# Density and lattice parameter a for crystals of space group P4/mmm that contain fluorine

SIESTA 5.4.2 calculations with LDA give the density and lattice parameter a listed here for 8 crystals of space group P4/mmm that contain fluorine. Volumes from LDA tend to be slightly smaller than measured ones. Densities are therefore slightly too high.

| crystal | density (g/cm³) | a (Å) |
|---|---|---|
| NaBr2F | 3.857 | 3.472 |
| InH2F | 3.772 | 3.739 |
| Ag2BrF | 7.179 | 3.771 |
| GaHF2 | 3.748 | 3.818 |
| SbHF2 | 3.455 | 4.349 |
| RbNaPb2F6 | 5.405 | 4.463 |
| Mg2SnPF3 | 3.547 | 4.797 |
| NbSe2F | 4.583 | 4.940 |

In this table the lattice parameter a and the density show no clear relation. A similar lattice parameter a need not mean a similar density. Ag2BrF has 3.771 Å and 7.179 g/cm³, GaHF2 has 3.818 Å and 3.748 g/cm³.